### Crystals of space group P6_3/mmc: calculated densities of states near the Fermi level

Using GPAW with r2SCAN, I obtained densities of states near the Fermi level for 12 crystals of space group P6_3/mmc. These are listed in the table. The column with the mean atomic mass comes from the formulas, not from the calculations.

| crystal | mean atomic mass (u) | DOS within 0.2 eV of the Fermi level (states/eV per atom) |
|---|---|---|
| Zr2InC | 77.3 | 0.3 |
| ScInCu | 74.4 | 0.7 |
| CrN | 33.0 | 0.7 |
| Ir2Si | 137.5 | 0.5 |
| CaGa2 | 59.8 | 0.1 |
| Nb2PC | 57.2 | 0.3 |
| Ru2B3 | 46.9 | 0.2 |
| ZnSn3 | 105.4 | 0.5 |
| Cr2GeC | 47.2 | 0.9 |
| Sn | 118.7 | 0.0 |
| ScTe | 86.3 | 0.6 |
| Ba3NaN | 89.8 | 0.7 |

The highest density of states near the Fermi level in the table belongs to Cr2GeC (0.9 states/eV per atom), the lowest to Sn (0.0 states/eV per atom). Within this set, the mean atomic mass does not follow the density of states near the Fermi level in any recognizable manner.